## Table: density of states near the Fermi level and maximum atomic spin moment for point defects in crystals that contain iron

This table holds the density of states near the Fermi level and maximum atomic spin moment for 6 point defects in crystals that contain iron. None of it is measured: the numbers were computed with WC, using SIESTA. Before these calculations, all structures had been relaxed with r2SCAN.

\begin{tabular}{lrrrr}
\hline
crystal & crystal structure & defect & DOS within 0.4 eV of the Fermi level (states/eV per atom) & max. spin moment of an atom (μB) \\
\hline
FeCo2NiB4 & Amm2 & N interstitial, cell of 25 atoms & 0.504 & 1.01 \\
Fe3Ge & P6\_3/mmc & 5.56\% Ni & 0.765 & 2.34 \\
BaFe2As2 & I4/mmm & Fe-on-As antisite, cell of 25 atoms & 0.974 & 2.66 \\
FeCo4Ni4 & I4/mmm & Pd-doped, cell of 27 atoms & 1.087 & 2.75 \\
FeNi3 & Cu3Au type & Ge-doped, cell of 32 atoms & 0.897 & 2.88 \\
Ba2NbFeO6 & P4/mmm & Cu interstitial, cell of 31 atoms & 0.226 & 3.59 \\
\hline
\end{tabular}

Of all the entries, the Cu interstitial in Ba2NbFeO6 has the largest maximum atomic spin moment, at 3.59 μB, and the N interstitial in FeCo2NiB4 has the smallest, at 1.01 μB. Plotting the maximum atomic spin moment against the density of states near the Fermi level for this set gives no clear pattern.